### Computed density and mean nearest-neighbour distance of crystals that contain potassium

The table below lists the density and mean nearest-neighbour distance of 10 crystals that contain potassium, all calculated with SevenNet-0 in SevenNet.

| crystal | structure | density (g/cm³) | mean nearest-neighbour distance (Å) |
|---|---|---|---|
| KCrAs2O7 | C2 | 2.90 | 1.831 |
| K4AgAuBi2 | C2/m | 5.06 | 3.229 |
| KEuHfNbO6 | F-43m | 6.74 | 2.201 |
| KCrO2 | C2/m | 4.02 | 2.226 |
| KScHf2O6 | Pmm2 | 6.18 | 2.079 |
| K3TaNb2O9 | Cmmm | 5.24 | 2.188 |
| K2Si2Ge2O7 | P-3m1 | 3.21 | 1.884 |
| KInCu2O4 | Amm2 | 5.29 | 1.999 |
| KNb2CuO6 | R32 | 5.15 | 2.084 |
| K2ZrZnS4 | F-43m | 1.96 | 2.833 |

No crystal in the table exceeds K4AgAuBi2 in mean nearest-neighbour distance, which reaches 3.229 Å there, and none falls below KCrAs2O7, at 1.831 Å. The density and the mean nearest-neighbour distance do not appear to be connected in any evident way here. Compare K4AgAuBi2 with KNb2CuO6. The density is almost equal (5.06 g/cm³ against 5.15 g/cm³), while the mean nearest-neighbour distance is 3.229 Å for the one and 2.084 Å for the other.